### Minimum optical phonon frequency, maximum zone-centre phonon frequency without LO shift, mean nearest-neighbour distance and band gap for crystals that contain barium

For 10 crystals that contain barium I ran vdW-DF-C09 calculations in SIESTA 5.4.2. The table shows the resulting minimum optical phonon frequency, maximum zone-centre phonon frequency without LO shift, mean nearest-neighbour distance and band gap.

\begin{tabular}{lrrrr}
\hline
crystal & min. optical phonon at Γ (cm⁻¹) & max. phonon at Γ, no LO shift (cm⁻¹) & mean nearest-neighbour distance (Å) & band gap (eV) \\
\hline
BaSnO2 (P4/nmm) & -130.5 & 398.52 & 2.423 & 1.73 \\
Ba3Al2Pb2 (Immm) & 33.1 & 373.30 & 3.092 & 0.00 \\
Ba3Al2In2 (Immm) & 40.0 & 295.11 & 3.093 & 0.00 \\
BaPd2Sb2 (P4/mmm) & 53.2 & 191.07 & 2.891 & 0.00 \\
Ba2PbO4 (I4/mmm) & 72.6 & 588.52 & 2.281 & 1.15 \\
BaAl4 (I4/mmm) & 75.4 & 350.41 & 2.846 & 0.00 \\
Ba2SnO4 (I4/mmm) & 94.3 & 619.26 & 2.240 & 2.38 \\
Ba2TiSnO6 (Fm-3m) & 127.6 & 758.73 & 2.164 & 2.66 \\
Ba2TaRuO6 (Fm-3m) & 129.9 & 787.63 & 2.170 & 0.00 \\
Ba2TaAlO6 (Fm-3m) & 143.6 & 781.46 & 2.147 & 3.57 \\
\hline
\end{tabular}

I get a mean band gap of 1.92 eV for the 6 crystals that contain oxygen and 0.00 eV for all others. Crystals with a larger band gap mostly have a smaller mean nearest-neighbour distance, though not in every case. It doesn't hold for every pair. For BaSnO2 I get a band gap of 1.73 eV and a mean nearest-neighbour distance of 2.423 Å, for Ba2TaRuO6 a band gap of 0.00 eV and a mean nearest-neighbour distance of 2.170 Å, so BaSnO2 has the larger band gap but its mean nearest-neighbour distance is larger. The negative values in the phonon table are imaginary frequencies, written with a minus sign by convention. They tell me the structure is unstable in this form.